The table lists the minimum direct gap and ionisation energy of 8 films that contain silicon, calculated with r2SCAN in GPAW 26.7.0. The structures used here had been relaxed with PBEsol in a previous step.

| crystal | crystal structure | film | minimum direct gap (eV) | ionisation energy (eV) |
|---|---|---|---|---|
| TiSiO4(001) | P2/c | 8.9 Å | 2.28 | 6.21 |
| Si3Ge(010) | Pmn2_1 | 7.8 Å, H-capped | 1.41 | 4.90 |
| SiGe2Sn(11-20) | R3m | 4.1 Å, H-capped | 2.26 | 5.12 |
| Si3GeH(010) | – | 13 Å, H-capped, H at the surface | 0.90 | 4.59 |
| SiO2(0001) | P3_221 | 9.1 Å | 4.47 | 8.70 |
| BaAlSiH(11-20) | P3m1 | 10.8 Å | 0.96 | 3.82 |
| SiGe(11-20) | wurtzite | 3.9 Å, H-capped | 3.55 | 5.71 |
| SiC(10-10) | P6_3mc | 10.7 Å, H-capped | 2.99 | 5.21 |

The minimum direct gap ranges from 0.90 eV for Si3GeH(010) to 4.47 eV for SiO2(0001). As a tendency, the minimum direct gap is larger for the crystals with a higher ionisation energy. TiSiO4(001) does not follow this tendency: its ionisation energy is higher than that of SiGe(11-20) (6.21 eV compared with 5.71 eV), yet its minimum direct gap is smaller (2.28 eV compared with 3.55 eV).